The density, lattice parameter c and band gap of crystals of space group P4/mmm that contain fluorine from calculation

This table holds calculated density, lattice parameter c and band gap for 9 crystals of space group P4/mmm that contain fluorine. The calculations used WC and were run in GPAW.

| crystal | density (g/cm³) | c (Å) | band gap (eV) |
|---|---|---|---|
| CuSnPF | 5.70 | 4.4696 | 0.0 |
| SrCdF4 | 5.30 | 5.5923 | 4.0 |
| HfSF2 | 5.01 | 4.8254 | 1.5 |
| BaSrF4 | 4.70 | 6.0069 | 6.6 |
| SrMgF4 | 4.01 | 5.5168 | 5.8 |
| SrCaF4 | 3.86 | 5.6230 | 7.0 |
| SnSF2 | 3.73 | 4.7927 | 0.0 |
| ZrSF2 | 3.21 | 4.8612 | 1.2 |
| TiSF2 | 2.81 | 4.6087 | 0.2 |

Along TiSF2 0.2 eV, ZrSF2 1.2 eV, HfSF2 1.5 eV, where one element moves down its group, the band gap rises step by step. Where the band gap is larger, the lattice parameter c is mostly larger too. Against this trend, HfSF2 has a lattice parameter c of 4.8254 Å, which is smaller than the 4.8612 Å of ZrSF2, although its band gap of 1.5 eV is larger than the 1.2 eV of ZrSF2. I split the table into the 4 crystals that contain strontium and the others. The mean band gap is 5.8 eV in the first group and 0.6 eV in the second.